On the Grüneisen parameter, Debye temperature, heat capacity at 300 K and lattice parameter c of crystals of space group I-42d that contain sulfur

We calculated the Grüneisen parameter, Debye temperature, heat capacity at 300 K and lattice parameter c of 11 crystals of space group I-42d that contain sulfur with PBEsol, running VASP 6.6.1, and the values are set out in the table below.

```
crystal  Grüneisen parameter at 300 K  elastic Debye temperature (K)  isobaric heat capacity at 300 K (J/(K·mol of atoms))  c (Å)
CuBS2                           1.150                          555.6                                                    20   9.01
AlCuS2                          0.844                          404.3                                                    22  10.46
GaCuS2                          0.965                          368.0                                                    23  10.48
SiS2                            0.494                          338.7                                                    21   8.62
LiGaS2                          0.698                          331.4                                                    22  10.22
CuInS2                          0.838                          284.9                                                    23  11.05
AlAgS2                          0.562                          281.4                                                    22  10.45
AgGaS2                          0.665                          260.0                                                    23  10.49
GeS2                            0.484                          241.6                                                    22   9.01
Mg2TeS                          0.392                          237.9                                                    23  11.94
InAgS2                          0.351                          210.8                                                    23  11.34
```

The largest lattice parameter c in the table was that of Mg2TeS, 11.94 Å, and the smallest was that of SiS2, 8.62 Å. Where the heat capacity at 300 K was higher, the lattice parameter c was mostly larger too. This did not hold for SiS2 and CuBS2. The heat capacity at 300 K of SiS2 was higher (21 J/(K·mol of atoms) against 20 J/(K·mol of atoms)), while its lattice parameter c was smaller (8.62 Å against 9.01 Å).